Films with (010) faces that contain germanium and their calculated band gap and electron affinity

The following values of band gap and electron affinity were obtained from HSE06@PBE calculations in GPAW for 10 films with (010) faces that contain germanium. Prior to the calculations, each crystal structure had been relaxed with PBEsol.

```
crystal          crystal structure              film  band gap (eV)  electron affinity (eV)
Ge2SnTe2Se(010)                 Cm            10.4 Å          0.688                    4.01
Si5Ge(010)                    Imm2   5.8 Å, H-capped          2.127                    2.96
Ge5Te4S(010)                    Cm             6.1 Å          0.814                    4.09
SiGeN2O(010)                    Cc             8.5 Å          3.769                    3.71
Ge2TeS(010)                     Cm             4.0 Å          1.496                    3.66
Ge3TeSeS(010)                   Cm             4.0 Å          1.426                    3.68
Si3Ge2Sn(010)                 Imm2   8.1 Å, H-capped          1.526                    3.23
SiGe5(010)                    Imm2  18.0 Å, H-capped          1.175                    3.46
Si2Ge3Sn(010)                 Imm2   6.1 Å, H-capped          1.566                    3.01
Ge5Te3S2(010)                   Cm             6.0 Å          0.897                    4.02
```

On the whole, a larger band gap goes together with a smaller electron affinity in this table. One exception concerns SiGeN2O(010) and Si3Ge2Sn(010). The band gap is larger for SiGeN2O(010) (3.769 eV) than for Si3Ge2Sn(010) (1.526 eV), while the electron affinity of SiGeN2O(010), at 3.71 eV, is larger than that of Si3Ge2Sn(010), at 3.23 eV.